Below, the formation energy, shear modulus and bulk modulus of 10 crystals that contain tin are shown. These values were obtained from PET-OMat-S calculations in UPET.

```
crystal             formation energy (eV/atom)  shear modulus (GPa)  bulk modulus (GPa)
InAg6Sn (P4/mmm)                         -0.03                 13.0                74.5
CoCuAg4Sn2 (Pm)                           0.11                 19.1                81.8
Sn6TeSe2S3 (P2/m)                        -0.37                 22.1                48.7
CuAgAu2Sn2 (Immm)                        -0.10                 23.1                82.6
Sn3PbSeS3 (P4/mmm)                       -0.44                 24.6                52.9
Zr2TiSnS8 (C2/m)                         -1.14                 25.1                40.2
CoCu2Sn (Pmmn)                            0.09                 36.0               130.1
Th3Co3SnPb2 (Amm2)                       -0.35                 41.7               101.0
Mn3Rh3Sn2 (P4mm)                         -0.14                 51.9                96.5
Si5Ge2SnC4 (Pmm2)                         0.28                 70.8               129.6
```

The bulk modulus ranges from 40.2 GPa for Zr2TiSnS8 to 130.1 GPa for CoCu2Sn. The formation energy and the bulk modulus tend to rise together. A higher formation energy is mostly found with a higher bulk modulus. Against this tendency, the bulk modulus of InAg6Sn (74.5 GPa) is lower than that of Th3Co3SnPb2 (101.0 GPa), although InAg6Sn has a higher formation energy (-0.03 eV/atom against -0.35 eV/atom). If only the 3 crystals that contain sulfur are taken, the mean bulk modulus is 47.3 GPa. For the others, the mean is 99.4 GPa.